Consider the following 13 crystals of space group I-4m2 that contain sulfur. Their elastic constant C11 and elastic constant C33 were calculated using the unnamed plane-wave code at the PBEsol level, and the results are given in the table.

```
crystal     C11 (GPa)  C33 (GPa)
ZrHfSi2S8         154        234
Ga2CuPS2          154        121
Zn5Se2S3          125         98
Zn3Cd2SeS4        109         92
Mg2Zn2CdS5        105         86
In2CuAsS2         114         84
Mg2Cd3S5           90         70
Cd5Se2S3           86         69
MgHg4S5            88         68
Hg5Se2S3           83         66
ZrHfS4            224         45
Mg5Te4S            61         43
LiIn2BiS2          69         30
```

The elastic constant C33 and the elastic constant C11 broadly rise together: the crystals with a higher elastic constant C33 are, for the most part, those with a higher elastic constant C11. Compare Mg2Zn2CdS5 with ZrHfS4. The elastic constant C33 of Mg2Zn2CdS5 is higher (86 GPa against 45 GPa), while its elastic constant C11 is lower (105 GPa against 224 GPa).

Consider the crystals that differ only in one element taken from the same group: Zn5Se2S3 125 GPa, Cd5Se2S3 86 GPa, Hg5Se2S3 83 GPa. The elastic constant C11 drops at each step down the group. Splitting the table, the mean elastic constant C11 is 86 GPa for the 4 crystals that contain magnesium and 124 GPa for the remaining ones.